**Results for elemental crystals: Drude plasma energy and density of states at the Fermi level**

For 6 elemental crystals, the table gives the Drude plasma energy and density of states at the Fermi level as calculated with LDA in VASP 6.6.1.

```
crystal,structure,Drude plasma energy (eV),DOS at the Fermi level (states/eV per atom)
Rh,fcc,10.435,1.219
Fe,bcc,7.480,1.024
Ir,fcc,10.776,0.906
W,bcc,8.098,0.435
Al,hcp,12.882,0.415
Al,fcc,12.547,0.409
```

A higher density of states at the Fermi level mostly goes with a lower Drude plasma energy. The tendency does not hold for Rh and Fe: the density of states at the Fermi level of Rh is higher (1.219 states/eV per atom against 1.024 states/eV per atom), but its Drude plasma energy, 10.435 eV, is higher than that of Fe, 7.480 eV.